Crystals that contain platinum: calculated volume per atom, density and maximum atomic spin moment

For 6 crystals that contain platinum we collect here the volume per atom, density and maximum atomic spin moment, obtained from calculations with PBEsol in VASP 6.6.1.

```
crystal     structure  volume per atom (Å³)  density (g/cm³)  max. spin moment of an atom (μB)
Al6CoNi4Pt     P4/mmm                12.085              7.5                              0.20
Al4Co2CuPt         P1                12.788              7.9                              0.39
CoNi2Pt2          R3m                12.581             15.0                              1.83
Al2NiPt5       I4/mmm                14.011             16.1                              0.29
Co4PdPt5         P4/m                13.495             16.2                              1.88
CoNi2Pt3         P2/m                12.866             16.4                              1.89
```

The maximum atomic spin moment spans a range from 0.20 μB for Al6CoNi4Pt to 1.89 μB for CoNi2Pt3. There is a general tendency for the maximum atomic spin moment to be larger where the density is higher.

The tendency breaks down for Al2NiPt5 and Al4Co2CuPt: Al2NiPt5 has the higher density of the two (16.1 g/cm³ against 7.9 g/cm³), yet its maximum atomic spin moment (0.29 μB) is smaller than that of Al4Co2CuPt (0.39 μB). Al2NiPt5 and Co4PdPt5 have almost equal density, 16.1 g/cm³ and 16.2 g/cm³, yet their maximum atomic spin moment is quite different: 0.29 μB for the first and 1.88 μB for the second. For the 3 crystals that contain aluminium, the maximum atomic spin moment averages 0.29 μB. The other crystals in the table average 1.87 μB.